# Table of calculated effective hole mass and band gap: crystals of space group P3m1

The following table gives the effective hole mass and band gap of 10 crystals of space group P3m1, as calculated in Quantum ESPRESSO with PBE+D3(BJ).

```
crystal	hole mass (mₑ)	band gap (eV)
Ga2TeSe	0.18	0.3
Al8Te2Se3S3	0.31	0.4
SnPbP2	0.40	0.5
GaIn3Se2S2	0.29	0.5
Cd6SeS5	0.35	0.7
Al4Te2SeS	0.38	0.9
Al4SeS3	0.56	1.3
SiGeN2	0.53	1.5
CaPb2I6	0.89	2.3
Zn2BrCl3	0.81	3.2
```

The effective hole mass and the band gap mostly move in the same direction. A crystal with a larger effective hole mass usually also has a larger band gap. Comparing SnPbP2 with Cd6SeS5 shows an exception. The effective hole mass of SnPbP2 is larger (0.40 mₑ against 0.35 mₑ), while its band gap is smaller (0.5 eV against 0.7 eV). Taking the 6 crystals that contain selenium as one group, their mean band gap is 0.7 eV. The remaining crystals have a mean of 1.9 eV. Of the crystals in the table, Zn2BrCl3 has the largest band gap, at 3.2 eV, and Ga2TeSe has the smallest, at 0.3 eV.